This table covers 13 point defects in crystals that contain tellurium. It gives their maximum gap near the Fermi level and change in volume per atom, calculated with HSE06. The program was VASP 6.6.1.

```json
[
  {"crystal": "MgTe", "crystal structure": "wurtzite", "defect": "Co-doped, cell of 48 atoms", "max. gap near the Fermi level (eV)": 2.9, "change in volume (%)": -0.673},
  {"crystal": "BeTe", "crystal structure": "zinc blende", "defect": "S-doped, cell of 54 atoms", "max. gap near the Fermi level (eV)": 2.7, "change in volume (%)": -1.398},
  {"crystal": "Ga2Te5", "crystal structure": "I4/m", "defect": "Al-doped, cell of 56 atoms", "max. gap near the Fermi level (eV)": 1.7, "change in volume (%)": 0.080},
  {"crystal": "BaTe", "crystal structure": "CsCl type", "defect": "Br-doped, cell of 32 atoms", "max. gap near the Fermi level (eV)": 1.5, "change in volume (%)": -0.894},
  {"crystal": "GaCuTe2", "crystal structure": "I-42d", "defect": "Ag-doped, cell of 40 atoms", "max. gap near the Fermi level (eV)": 1.4, "change in volume (%)": 1.116},
  {"crystal": "Ag2HgSiTe2Se2", "crystal structure": "C2", "defect": "Li-doped, cell of 32 atoms", "max. gap near the Fermi level (eV)": 0.9, "change in volume (%)": -1.165},
  {"crystal": "VAg3Te4", "crystal structure": "P-43m", "defect": "25% Bi", "max. gap near the Fermi level (eV)": 0.9, "change in volume (%)": -1.393},
  {"crystal": "Ga2CuAgTe2Se2", "crystal structure": "C2", "defect": "25% Zn", "max. gap near the Fermi level (eV)": 0.9, "change in volume (%)": -0.476},
  {"crystal": "MgCu2GeTe4", "crystal structure": "I-42m", "defect": "25% As", "max. gap near the Fermi level (eV)": 0.7, "change in volume (%)": -6.435},
  {"crystal": "Cu2HgSiTe4", "crystal structure": "I-42m", "defect": "Sb-doped, cell of 40 atoms", "max. gap near the Fermi level (eV)": 0.6, "change in volume (%)": 2.125},
  {"crystal": "Bi2TeO2", "crystal structure": "I4/mmm", "defect": "25% Sb", "max. gap near the Fermi level (eV)": 0.5, "change in volume (%)": -0.558},
  {"crystal": "CuAgHgGeTe4", "crystal structure": "I-4", "defect": "Na-doped, cell of 40 atoms", "max. gap near the Fermi level (eV)": 0.5, "change in volume (%)": 1.436},
  {"crystal": "Te", "crystal structure": "P3_121", "defect": "5.56% Be", "max. gap near the Fermi level (eV)": 0.4, "change in volume (%)": -8.209}
]
```

The maximum gap near the Fermi level ranges from 0.4 eV for Te with 5.56% Be to 2.9 eV for Co-doped MgTe. There is no clear link between the change in volume per atom and the maximum gap near the Fermi level in these data. A close change in volume per atom does not imply a close maximum gap near the Fermi level. For S-doped BeTe the values are −1.398 % and 2.7 eV. For VAg3Te4 with 25% Bi they are −1.393 % and 0.9 eV.